We take 18 crystals of space group P2/c that contain oxygen and compare their density, lattice parameter c and volume per atom, calculated with MACE-MPA-0 using MACE 0.3.16.

\begin{tabular}{lrrr}
\hline
crystal & density (g/cm³) & c (Å) & volume per atom (Å³) \\
\hline
Na3BiO4 & 5.2 & 5.75 & 13.73 \\
Hf2SiGeO8 & 7.1 & 5.64 & 11.43 \\
ZrGe3O8 & 5.1 & 5.56 & 11.88 \\
ZrSiO4 & 4.4 & 5.52 & 11.64 \\
NbBiO4 & 7.4 & 5.45 & 13.63 \\
YNbO4 & 5.3 & 5.39 & 12.73 \\
DyTaO4 & 8.9 & 5.35 & 12.60 \\
NbInO4 & 5.9 & 5.23 & 12.64 \\
CuWO4 & 7.4 & 5.23 & 11.62 \\
TaInO4 & 7.9 & 5.22 & 12.54 \\
VWO4 & 7.2 & 5.21 & 11.43 \\
ScTaO4 & 6.7 & 5.16 & 11.97 \\
NbFeO4 & 5.2 & 5.08 & 11.42 \\
ZnOsO4 & 7.8 & 5.07 & 11.30 \\
NiWO4 & 7.5 & 5.04 & 11.29 \\
NbGaO4 & 5.6 & 5.02 & 11.12 \\
TaGaO4 & 7.9 & 5.01 & 10.99 \\
Co2CuPtO4 & 8.6 & 4.93 & 10.63 \\
\hline
\end{tabular}

Sort by lattice parameter c and the volume per atom mostly climbs along, though a few crystals step out of line. The trend fails for Hf2SiGeO8 and NbInO4. Hf2SiGeO8 leads in lattice parameter c, 5.64 Å to 5.23 Å, and yet its volume per atom of 11.43 Å³ is smaller than the 12.64 Å³ of NbInO4. Na3BiO4 has the largest lattice parameter c in the table, 5.75 Å, while Co2CuPtO4 has the smallest, 4.93 Å.